Calculated mean nearest-neighbour distance, band gap and formation energy for crystals that contain phosphorus

Here are mean nearest-neighbour distance, band gap and formation energy for 10 crystals that contain phosphorus. None of these are measured. They were calculated with r2SCAN+rVV10 in VASP.

| crystal | structure | mean nearest-neighbour distance (Å) | band gap (eV) | formation energy (eV/atom) |
|---|---|---|---|---|
| BaPbPCl | Pmm2 | 2.9394 | 0.000 | −1.196 |
| LaPbPI2 | P-6m2 | 3.1021 | 0.156 | −0.750 |
| AlP | zinc blende | 2.3657 | 1.865 | −0.732 |
| B2PN | Pm | 1.5544 | 1.835 | −0.329 |
| Ga2SbP | P-4m2 | 2.4581 | 0.457 | −0.275 |
| GaBP2 | P-4m2 | 2.1089 | 0.646 | −0.274 |
| SiP | R3m | 2.2591 | 0.483 | −0.169 |
| B6P5N | P-62m | 1.7178 | 0.568 | −0.137 |
| VMoP2I2 | P-6m2 | 2.5406 | 0.000 | −0.101 |
| GaBP2 | Aem2 | 1.9540 | 0.214 | 0.029 |

The mean nearest-neighbour distance ranges from 1.5544 Å for B2PN to 3.1021 Å for LaPbPI2. Sort the crystals by band gap. The mean nearest-neighbour distance then mostly falls along the list. So a larger band gap tends to go with a smaller mean nearest-neighbour distance. AlP and B6P5N are one exception. The band gap of AlP is larger (1.865 eV against 0.568 eV). But its mean nearest-neighbour distance is larger (2.3657 Å against 1.7178 Å). Compare also SiP with GaBP2 (Aem2). The band gap is larger for SiP (0.483 eV) than for GaBP2 (Aem2) (0.214 eV). The mean nearest-neighbour distance of SiP (2.2591 Å) is nevertheless larger than that of GaBP2 (Aem2) (1.9540 Å). The band gap of AlP is 1.865 eV. For B2PN, it is 1.835 eV, nearly the same. But the mean nearest-neighbour distance values are 2.3657 Å and 1.5544 Å.